## Calculated elastic constant C13 and density of crystals of space group I-4

The following table contains the elastic constant C13 and density of 9 crystals of space group I-4. All values are calculated, using PET-OMAD-S in UPET 0.3.1.

| crystal | C13 (GPa) | density (g/cm³) |
|---|---|---|
| Tl2CdTe4 | 19.6 | 7.0 |
| Na2CuPS4 | 32.2 | 2.7 |
| Ga2HgSe4 | 29.3 | 6.2 |
| CdCu2SiSe4 | 57.9 | 5.5 |
| Ga2HgTe4 | 24.2 | 6.5 |
| CaMgW2O8 | 57.5 | 6.6 |
| Ga2HgS4 | 32.0 | 5.0 |
| ZnAlInSe4 | 25.1 | 5.0 |
| MoSnSe4 | 12.3 | 4.9 |

The table does not suggest any clear connection between the elastic constant C13 and the density. The elastic constant C13 decreases monotonically in the series Ga2HgS4 32.0 GPa, Ga2HgSe4 29.3 GPa, Ga2HgTe4 24.2 GPa, in which one element descends through its group.